I have now computed lattice parameter a and minimum optical phonon frequency for 7 crystals of space group P-43m that contain sulfur with r2SCAN, running the unnamed code, and the results are collected in the following table.

| crystal | a (Å) | min. optical phonon at Γ (cm⁻¹) |
|---|---|---|
| Zn3CdS4 | 5.511 | 71.42 |
| Be4SeS3 | 4.942 | 188.93 |
| Be4S3O | 4.610 | 255.37 |
| Cd4SeS3 | 5.941 | 49.14 |
| Mg3ZnS4 | 5.595 | 109.96 |
| ZnCd3S4 | 5.753 | 54.47 |
| Zn4SeS3 | 5.458 | 84.45 |

I see a general tendency for a larger lattice parameter a to go with a lower minimum optical phonon frequency. I note an exception in Mg3ZnS4 compared with Zn3CdS4: its lattice parameter a is larger (5.595 Å versus 5.511 Å), while its minimum optical phonon frequency is higher (109.96 cm⁻¹ versus 71.42 cm⁻¹). Of the crystals in the table, Be4S3O has the highest minimum optical phonon frequency (255.37 cm⁻¹) and Cd4SeS3 the lowest minimum optical phonon frequency (49.14 cm⁻¹). The 3 crystals that contain cadmium have a mean minimum optical phonon frequency of 58.34 cm⁻¹, while the others average 159.68 cm⁻¹.